Here are 9 crystals that contain indium with their density and isotopically pure lattice thermal conductivity at 300 K. These values come from PET-MAD-S 1.6 calculations run in UPET.

| crystal | structure | density (g/cm³) | lattice thermal conductivity at 300 K, single isotopes (W/(m K)) |
|---|---|---|---|
| ZnIn2S4 | spinel | 4.677 | 6 |
| GaInAg2O4 | P-3m1 | 7.229 | 11 |
| InCuSe2 | I-42d | 5.678 | 6 |
| GaIn2P3 | P3m1 | 4.545 | 37 |
| Al2GaInN4 | P3m1 | 5.135 | 88 |
| GaIn5SbP5 | Pmm2 | 4.881 | 14 |
| Al2Ga2InP5 | Imm2 | 3.598 | 30 |
| Al2Ga2InN5 | Imm2 | 5.349 | 86 |
| ScInN2 | P-4m2 | 5.159 | 63 |

For these crystals, knowing the density doesn't tell you much about the isotopically pure lattice thermal conductivity at 300 K. The 3 crystals that contain phosphorus have a mean density of 4.341 g/cm³, and the rest have a mean of 5.538 g/cm³. In this set, GaInAg2O4 has the highest density, 7.229 g/cm³, and Al2Ga2InP5 the lowest, 3.598 g/cm³.